This table summarises the change in volume per atom and maximum gap near the Fermi level of 11 point defects in crystals that contain mercury. The values are not measured but were calculated with HSE06 in the unnamed code.

| crystal | crystal structure | defect | change in volume (%) | max. gap near the Fermi level (eV) |
|---|---|---|---|---|
| CdHg2Se2S | Cmc2_1 | Cl-doped, cell of 36 atoms | 2.24 | 0.538 |
| HgS | zinc blende | 6.25% Pb | 2.43 | 0.794 |
| Cu2HgGeS4 | Pmn2_1 | Cd-doped, cell of 32 atoms | −0.07 | 1.336 |
| Mg2Zn2HgSe5 | I-4m2 | P-doped, cell of 50 atoms | −0.04 | 1.740 |
| MgCd2Hg2Te5 | I-4m2 | Se-doped, cell of 30 atoms | −1.18 | 0.992 |
| Ag2HgSiSe2S2 | C2 | Br-doped, cell of 32 atoms | 3.51 | 0.938 |
| GaCuHg2S4 | I-4 | 25% Ag | −1.52 | 1.146 |
| MgHgTe2 | I-42d | 25% Ag | −0.86 | 1.182 |
| CuAgHgSiSe4 | I-4 | Zn-doped, cell of 32 atoms | −1.39 | 1.048 |
| MgHg3Te4 | I-42m | P-doped, cell of 32 atoms | −2.21 | 0.783 |
| InHgPSe | R3m | 7.69% Ga | −0.98 | 0.622 |

Within this set, the largest change in volume per atom belongs to Br-doped Ag2HgSiSe2S2 (3.51 %), while the smallest change in volume per atom is found for P-doped MgHg3Te4 (−2.21 %). In these data, knowledge of the maximum gap near the Fermi level gives little indication of the change in volume per atom.

For HgS with 6.25% Pb and P-doped MgHg3Te4 the maximum gap near the Fermi level is practically the same (0.794 eV and 0.783 eV), whereas the change in volume per atom is not (2.43 % and −2.21 %). Separating out the 5 crystals that contain sulfur gives a mean change in volume per atom of 1.32 % for this group and −1.11 % for the others.